Below are the band gap, electron affinity and surface energy of 13 films that contain phosphorus, obtained from r2SCAN calculations in VASP 6.6.1.

```
crystal,crystal structure,film,band gap (eV),electron affinity (eV),surface energy (J/m²)
BPS4(100),I-4,7.9 Å,2.271,3.51,0.647
In4AsP3(010),Cm,8.4 Å,1.725,3.80,0.592
GaInSbP(11-20),P3m1,4.2 Å,1.620,3.82,0.266
AlGa2P3(100),C2,17.3 Å,1.441,4.23,1.010
AlSiP3(001),Pnma,6.1 Å,1.427,3.91,0.486
AlGaAsP(010),Cm,11.8 Å,1.389,4.19,0.877
Al2In3As3P2(11-20),R3m,6.2 Å,0.880,4.62,0.758
Ga5P4N(100),Imm2,5.6 Å,0.842,4.69,0.941
Ga2InAsP2(010),Cm,6.0 Å,0.750,4.70,0.806
Ga4InP5(010),Cm,5.8 Å,0.744,4.85,0.902
Al4GaAsP4(010),Cm,5.8 Å,0.702,5.02,1.035
AlGa4As4P(100),Imm2,6.0 Å,0.590,4.83,0.837
TaNbAsP(010),Imm2,3.4 Å,0.169,4.87,1.872
```

The surface energy ranges from 0.266 J/m² for GaInSbP(11-20) to 1.872 J/m² for TaNbAsP(010). Ordered by surface energy, the crystals fall roughly into the same order of electron affinity. AlGa2P3(100) is an exception: its surface energy is higher than that of AlGa4As4P(100) (1.010 J/m² against 0.837 J/m²), yet its electron affinity is smaller (4.23 eV against 4.83 eV). A further exception is BPS4(100), which has a higher surface energy than GaInSbP(11-20) (0.647 J/m² against 0.266 J/m²) but a smaller electron affinity (3.51 eV against 3.82 eV).